I calculated the shear modulus and elastic constant C44 of 6 crystals of four elements with PET-OMAD-S, using UPET, and the values are collected below.

<table>
<tr><th>crystal</th><th>structure</th><th>shear modulus (GPa)</th><th>C44 (GPa)</th></tr>
<tr><td>TaNb3V2N6</td><td>P-62m</td><td>203.78</td><td>197</td></tr>
<tr><td>TiTaAl5W</td><td>P4/mmm</td><td>70.41</td><td>87</td></tr>
<tr><td>BaAlGeH</td><td>P3m1</td><td>35.46</td><td>39</td></tr>
<tr><td>Mg2ZrTiS6</td><td>R3</td><td>30.62</td><td>32</td></tr>
<tr><td>AlIn2SbP2</td><td>I-4m2</td><td>21.81</td><td>23</td></tr>
<tr><td>Tl2Pt4P3I3</td><td>P3m1</td><td>20.40</td><td>22</td></tr>
</table>

Of all entries, TaNb3V2N6 shows the highest shear modulus, at 203.78 GPa, while the lowest shear modulus belongs to Tl2Pt4P3I3, at 20.40 GPa. Every crystal takes the same place in the order by shear modulus as in the order by elastic constant C44. Whether every crystal here can be made is not something these calculations show. Some of them exist only on paper.